**Net spin moment per atom and volume per atom for a set of crystals that contain vanadium: calculated values**

This section reports calculated net spin moment per atom and volume per atom for 15 crystals that contain vanadium. All values were obtained with LDA as implemented in the unnamed plane-wave code.

```
crystal      structure  net moment per atom (μB)  volume per atom (Å³)
TiVPb2Se6         Pmm2                       0.1                24.651
Ta2VWO8           P2/m                       0.1                10.805
HfTiV2O8          Imm2                       0.2                10.247
TaVO4             Cmmm                       0.3                10.562
YV2CoH6           Amm2                       0.1                 7.601
VPt3        Cu3Au type                       0.3                14.186
SrVNiAs2         I-4m2                       0.2                18.259
TiNb2VO8            Cm                       0.2                12.277
V3Fe3Co2         P-4m2                       0.9                10.933
V3Co2NiSi3        P3m1                       0.0                12.808
TiVPb2S6          Pmm2                       0.1                21.181
V2CuSe4         spinel                       0.4                18.584
VAlO3              R3c                       0.4                 8.974
V2IrRuO8          P2/m                       0.0                 9.783
TiTaNbVO8           Cm                       0.2                12.326
```

The volume per atom ranges from 7.601 Å³ for YV2CoH6 to 24.651 Å³ for TiVPb2Se6. The net spin moment per atom and the volume per atom do not appear to be related in any systematic way here. The 7 crystals that contain oxygen have a mean volume per atom of 10.711 Å³, compared with 16.025 Å³ for the remaining ones.